# Point defects in crystals that contain silicon and their density of states near the Fermi level and maximum shift of a host atom

Using the unnamed code at the r2SCAN level, we obtain the density of states near the Fermi level and maximum shift of a host atom for 17 point defects in crystals that contain silicon. The table below summarizes them.

| crystal | crystal structure | defect | DOS within 0.4 eV of the Fermi level (states/eV per atom) | max. shift of a host atom (Å) |
|---|---|---|---|---|
| SiGe6Sn | R3m | Sn interstitial, cell of 33 atoms | 0.13 | 2.38 |
| Si4GeC2 | R3m | Ge interstitial, cell of 43 atoms | 0.15 | 2.02 |
| ThPt2Si2 | P4/nmm | Si interstitial, cell of 31 atoms | 0.32 | 0.90 |
| BaSi2 | CdI2 type | Au interstitial, cell of 28 atoms | 0.27 | 0.49 |
| Si3GeSnC3 | R3m | Si vacancy (site 3 of 3), cell of 31 atoms | 0.14 | 0.38 |
| Ti2TaVSi4 | Pmm2 | Ta vacancy, cell of 31 atoms | 0.54 | 0.38 |
| HfTiSi2Ge2 | F222 | C interstitial, cell of 37 atoms | 0.32 | 0.30 |
| TiWSi3C5 | P3m1 | C vacancy (next to 1 Si and 3 Ti), cell of 39 atoms | 0.31 | 0.20 |
| WMoSi3Ge | Amm2 | W vacancy, cell of 35 atoms | 0.11 | 0.16 |
| Co2NiSi6 | Immm | Si-on-Co antisite, cell of 36 atoms | 0.21 | 0.14 |
| Nb6AlSiC4 | P-6m2 | Nb vacancy (site 1 of 3), cell of 47 atoms | 0.35 | 0.11 |
| NbSi2 | P6_422 | Nb-on-Si antisite, cell of 27 atoms | 0.33 | 0.10 |
| CoSi2 | fluorite | Co interstitial, cell of 25 atoms | 0.32 | 0.09 |
| Pt2SiGe | Pm | Ge-on-Si antisite (site 4 of 4), cell of 32 atoms | 0.25 | 0.09 |
| Ir4SiGe3 | R3 | Si-on-Ge antisite, cell of 32 atoms | 0.17 | 0.07 |
| Ni3W2Si | P6_3/mmc | W vacancy, cell of 35 atoms | 0.85 | 0.06 |
| SiGe2Sn | Pmn2_1 | Ge-on-Si antisite, cell of 32 atoms | 0.03 | 0.05 |

Among these crystals, the Sn interstitial in SiGe6Sn has the largest maximum shift of a host atom, 2.38 Å, and the Ge-on-Si antisite in SiGe2Sn the smallest, 0.05 Å. The data reveal no systematic link between the density of states near the Fermi level and the maximum shift of a host atom.